# Results: minimum optical phonon frequency, maximum zone-centre phonon frequency without LO shift and band gap for crystals that contain lead

This table holds the minimum optical phonon frequency, maximum zone-centre phonon frequency without LO shift and band gap of 9 crystals that contain lead, calculated with PBE+D3(BJ) in Quantum ESPRESSO 7.5.

```
crystal,structure,min. optical phonon at Γ (cm⁻¹),"max. phonon at Γ, no LO shift (cm⁻¹)",band gap (eV)
RbPbBr3,cubic perovskite,-27.45,107.94,1.60
SrPbAsBr,Pmm2,-30.22,179.30,0.31
Mg2Pb,antifluorite,178.76,207.00,0.00
GePbAs2,R3m,30.41,274.98,0.00
SnPbCl6,R3,37.90,286.37,2.51
PbS2,P4_2/nmc,-29.93,298.09,0.00
ZnPb3O4,P4mm,29.81,476.11,1.58
ZnPbNCl,P3m1,42.75,700.05,1.41
SiPbN2,R3m,118.59,935.16,1.11
```

The band gap is almost equal for RbPbBr3 and ZnPb3O4, 1.60 eV against 1.58 eV, yet the maximum zone-centre phonon frequency without LO shift differs clearly, 107.94 cm⁻¹ against 476.11 cm⁻¹. There is no clear tendency linking band gap and maximum zone-centre phonon frequency without LO shift among these entries. I list imaginary phonon frequencies as negative numbers here. Wherever one appears, the structure is not stable as it stands.